Using SevenNet 0.13.0 and SevenNet-l3i5, the mean nearest-neighbour distance, maximum zone-centre phonon frequency without LO shift and Poisson's ratio were calculated for 11 crystals that contain antimony, as listed in the table below.

```
crystal          structure  mean nearest-neighbour distance (Å)  max. phonon at Γ, no LO shift (cm⁻¹)  Poisson's ratio
K2NbSbO6              Amm2                               2.1472                                   751             0.22
In6SbAs2P3           P-4m2                               2.6394                                   318             0.28
AlGaSb2N4               Pm                               1.9774                                   720             0.30
AlGa2In2Sb5           Imm2                               2.7265                                   268             0.30
Al5Sb2As2P            Imm2                               2.4973                                   387             0.31
AlGaIn2Sb4             R3m                               2.7543                                   255             0.32
Al2In3Sb3As2          Imm2                               2.6865                                   302             0.33
Al4InSb5                Cm                               2.7117                                   275             0.34
Fe3NiSb4              P2/m                               2.5673                                   233             0.34
TaFeSb        half-Heusler                               2.5793                                   207             0.35
Ni3AgSn2Sb              Cm                               2.5663                                   232             0.35
```

As a rule, the maximum zone-centre phonon frequency without LO shift goes down as the Poisson's ratio goes up, though not in every case. It does not hold for Al2In3Sb3As2 and AlGa2In2Sb5. Here the crystal with the higher Poisson's ratio, Al2In3Sb3As2 (0.33 against 0.30), is also the one whose maximum zone-centre phonon frequency without LO shift is higher (302 cm⁻¹ against 268 cm⁻¹).